Crystals of four elements: bulk modulus and Young's modulus

Here are bulk modulus and Young's modulus for 13 crystals of four elements. None of these are measured. They were calculated with PBEsol in VASP 6.6.1.

| crystal | bulk modulus (GPa) | Young's modulus (GPa) |
|---|---|---|
| ScAl3Ga2N6 (C2/m) | 239.3 | 405.98 |
| Al3InB2N6 (P1) | 232.0 | 348.09 |
| K2TaNbO6 (Fm-3m) | 197.0 | 307.18 |
| Cs2TaNbO6 (P4/mmm) | 187.1 | 303.63 |
| Co3IrSi3Ge (R3) | 234.4 | 259.26 |
| ScAlGa2N4 (P-42m) | 176.0 | 195.40 |
| YGa2InO6 (R3) | 177.1 | 178.25 |
| LuY3Ni4Sb4 (P-43m) | 102.6 | 157.56 |
| Al3Ga2As3P2 (R3m) | 76.5 | 110.20 |
| Cd2SiGeP4 (I-4) | 78.0 | 99.36 |
| SrMgFeH6 (F-43m) | 64.2 | 60.68 |
| BiSb3Te4Se2 (Cm) | 33.8 | 52.20 |
| NaGa2AgSe4 (I-4) | 44.3 | 32.87 |

- There is a tendency here. A higher Young's modulus mostly means a higher bulk modulus.
- Compare K2TaNbO6 with Co3IrSi3Ge. K2TaNbO6 has the higher Young's modulus: 307.18 GPa against 259.26 GPa. Its bulk modulus is lower, though: 197.0 GPa against 234.4 GPa.
- ScAl3Ga2N6 has the highest Young's modulus, at 405.98 GPa. NaGa2AgSe4 has the lowest, at 32.87 GPa.
- Split the table in two. The 3 crystals that contain nitrogen have a mean Young's modulus of 316.49 GPa. The rest have a mean of 156.12 GPa.